### Maximum atomic spin moment, outward shift of the neighbours and defect formation energy of point defects in crystals that contain cobalt

The maximum atomic spin moment, outward shift of the neighbours and defect formation energy in this table came from PBE calculations run in VASP, one for each of the 14 point defects in crystals that contain cobalt.

| crystal | crystal structure | defect | max. spin moment of an atom (μB) | mean outward shift of neighbours (Å) | defect formation energy (eV) |
|---|---|---|---|---|---|
| Na5CoSO2 | P4/mmm | O vacancy, cell of 35 atoms | 1.91 | -0.108 | 5.65 |
| CoRh | R-3m | Co vacancy, cell of 31 atoms | 1.93 | -0.007 | 1.81 |
| TaNbCo4 | F-43m | Nb-on-Ta antisite, cell of 24 atoms | 0.26 | 0.002 | 0.16 |
| Mn2CoCuSb2 | R3m | Mn vacancy (4-fold site), cell of 23 atoms | 3.67 | 0.000 | 0.30 |
| Co4Si3Ge | R3 | Co-on-Ge antisite, cell of 32 atoms | 1.79 | -0.029 | 1.02 |
| FeCo4 | I4/mmm | Fe vacancy, cell of 24 atoms | 2.67 | -0.060 | 1.85 |
| Al2CoRh | P4/mmm | Rh-on-Co antisite, cell of 32 atoms | 0.37 | 0.042 | -0.86 |
| CoNiSi | half-Heusler | Ni-on-Co antisite, cell of 24 atoms | 1.27 | 0.039 | -0.43 |
| TaNbCo6 | P4/mmm | Nb vacancy, cell of 31 atoms | 1.12 | -0.099 | 3.81 |
| EuAl9Co2 | P6/mmm | Co vacancy, cell of 23 atoms | 6.59 | -0.009 | 2.26 |
| Fe2Co3Pt3 | P-4m2 | Fe-on-Co antisite (next to 4 Co, 4 Fe and 4 Pt), cell of 32 atoms | 2.99 | 0.017 | 0.01 |
| AlCo2O4 | Imma | O vacancy (next to 2 Al and 2 Co), cell of 27 atoms | 2.45 | -0.006 | 4.66 |
| Co3S4 | Fd-3m | S vacancy, cell of 27 atoms | 1.50 | 0.154 | 1.68 |
| Al3CoNi2 | Cmmm | Al vacancy (next to 2 Co and 6 Ni), cell of 23 atoms | 0.04 | -0.017 | 2.63 |

When we lined up defect formation energy against outward shift of the neighbours, the crystals with a higher defect formation energy mostly had a smaller outward shift of the neighbours, though not in every case. An exception we marked was the O vacancy in AlCo2O4. Its defect formation energy of 4.66 eV was higher than the 1.02 eV of the Co-on-Ge antisite in Co4Si3Ge, but its outward shift of the neighbours of -0.006 Å came out larger than the -0.029 Å of the Co-on-Ge antisite in Co4Si3Ge. The S vacancy in Co3S4 and the Nb-on-Ta antisite in TaNbCo4 broke the pattern too: the S vacancy in Co3S4 had the higher defect formation energy, 1.68 eV against 0.16 eV, yet its outward shift of the neighbours was larger, 0.154 Å against 0.002 Å.